Here we collect calculated values of the outward shift of the neighbours, maximum shift of a host atom and defect formation energy for 11 sodium vacancies. Every value comes from PBEsol calculations run in GPAW.

| crystal | crystal structure | defect | mean outward shift of neighbours (Å) | max. shift of a host atom (Å) | defect formation energy (eV) |
|---|---|---|---|---|---|
| NaSi2 | P4_132 | Na vacancy, cell of 23 atoms | 0.0 | 0.062 | 1.846 |
| NaGa4 | I4/mmm | Na vacancy, cell of 24 atoms | 0.0 | 0.065 | 0.583 |
| NaCl | rock salt | Na vacancy, cell of 31 atoms | 0.1 | 0.085 | 5.033 |
| NaMnAs | P4/nmm | Na vacancy, cell of 23 atoms | 0.0 | 0.110 | 1.103 |
| Na2MgZnAs2 | P-4m2 | Na vacancy, −2% biaxial strain in the (001) plane, cell of 23 atoms | 0.0 | 0.123 | 1.518 |
| NaH | I4/mmm | Na vacancy, +0.5% biaxial strain in the (001) plane, cell of 31 atoms | 0.2 | 0.172 | 2.628 |
| Na3Li3I2Cl4 | P2/m | Na vacancy (next to 3 Cl and 3 I), cell of 23 atoms | 0.0 | 0.221 | 2.798 |
| BaNa2S2 | P-3m1 | Na vacancy, cell of 29 atoms | 0.2 | 0.264 | 2.974 |
| NaBS2 | P2_1/c | Na vacancy, cell of 31 atoms | 0.1 | 0.572 | 3.237 |
| K3Na3B2S6 | P-1 | Na vacancy (8-fold site), cell of 27 atoms | 0.1 | 0.576 | 3.007 |
| Na2BrN | P-6m2 | Na vacancy (next to 3 Br, 3 N and 3 Na), cell of 31 atoms | -0.1 | 0.645 | 0.249 |

The outward shift of the neighbours and the defect formation energy tend to rise together: a larger outward shift of the neighbours mostly goes with a higher defect formation energy. Compare the Na vacancy in NaH with the Na vacancy in NaCl. The outward shift of the neighbours is 0.2 Å for the Na vacancy in NaH and 0.1 Å for the Na vacancy in NaCl, so the Na vacancy in NaH has the larger outward shift of the neighbours, but its defect formation energy is lower: 2.628 eV against 5.033 eV. Of the crystals listed, the Na vacancy in NaCl has the highest defect formation energy (5.033 eV) and the Na vacancy in Na2BrN the lowest (0.249 eV). For the defects, which are neutral, the energies are quoted relative to exchanging atoms with the pure elements.